**Table of effective hole mass and mean nearest-neighbour distance for crystals of space group I-4**

For 18 crystals of space group I-4, the effective hole mass and mean nearest-neighbour distance were calculated with PBEsol using VASP 6.6.1, and the results are collected below.

```
crystal,hole mass (mₑ),mean nearest-neighbour distance (Å)
Ga4InAsP4,0.17,2.38
AlGaAu2S4,0.20,2.32
MgZnCd2Te4,0.22,2.70
MgZnCd2Se4,0.26,2.51
Al2CuAuSe4,0.26,2.43
GaCuSiSe4,0.34,2.33
BeAg2SnS4,0.47,2.25
Si4SnC5,0.48,1.91
MgZnGaCuS4,0.55,2.31
GeSnS4,0.56,2.26
ZrHfTiSiS8,0.63,2.29
Li2GePbSe4,0.79,2.50
GaCu2BS4,0.82,2.06
CaMgW2S8,0.96,2.29
VBi2AsO8,1.17,1.84
ZrTiS4,2.03,2.28
YV2InO8,2.24,1.82
ZnCdC4S4N4,4.00,1.46
```

A larger mean nearest-neighbour distance mostly goes with a smaller effective hole mass, though not in every case. Exceptions exist. One is CaMgW2S8, whose mean nearest-neighbour distance of 2.29 Å is larger than the 1.91 Å of Si4SnC5, while its effective hole mass of 0.96 mₑ is larger than the 0.48 mₑ of Si4SnC5. A further departure occurs for Li2GePbSe4 and BeAg2SnS4: although Li2GePbSe4 has a larger mean nearest-neighbour distance (2.50 Å versus 2.25 Å), its effective hole mass (0.79 mₑ) is larger than that of BeAg2SnS4 (0.47 mₑ). ZnCdC4S4N4 sits at the bottom of the mean nearest-neighbour distance range with 1.46 Å, and MgZnCd2Te4 at the top with 2.70 Å. AlGaAu2S4 and ZrTiS4 have nearly the same mean nearest-neighbour distance, 2.32 Å and 2.28 Å, but their effective hole mass differs clearly, 0.20 mₑ against 2.03 mₑ.

Calculations of this kind do not show whether all of these crystals can be made. Some of them exist only on paper.